# Band gap and effective hole mass for a set of crystals that contain zinc

For 10 crystals that contain zinc, the band gap and effective hole mass were calculated with PBEsol using GPAW with local orbitals. The values are given below. Geometries were taken from a previous relaxation with r2SCAN. Unlike the other columns, the mean atomic mass is taken from the formula rather than from the calculations.

| crystal | band gap (eV) | hole mass (mₑ) | mean atomic mass (u) |
|---|---|---|---|
| Mg2Zn2SeS3 (Pmm2) | 2.065 | 0.7 | 44.32 |
| ZnS (P6_3mc) | 2.034 | 0.4 | 48.72 |
| MgZn3SeS3 (Pm) | 1.897 | 0.4 | 49.45 |
| Zn4SeS3 (Pmm2) | 1.684 | 0.3 | 54.58 |
| Zn5Te4Se (Cm) | 1.047 | 0.2 | 91.63 |
| Zn2Pb2Se3S (Pm) | 0.851 | 0.6 | 101.77 |
| Zn2Cd2Se3S (Pm) | 0.814 | 0.2 | 78.07 |
| MgZnHgS3 (P3m1) | 0.753 | 0.3 | 64.41 |
| ZnCd2Te2Se (Imm2) | 0.496 | 0.1 | 104.06 |
| ZnHgS2 (Cm) | 0.407 | 0.2 | 82.52 |

A higher mean atomic mass mostly goes together with a smaller band gap in this table. Exceptions exist, such as Zn5Te4Se compared with MgZnHgS3. The mean atomic mass of Zn5Te4Se (91.63 u) is higher than that of MgZnHgS3 (64.41 u), but its band gap (1.047 eV) is larger than 0.753 eV.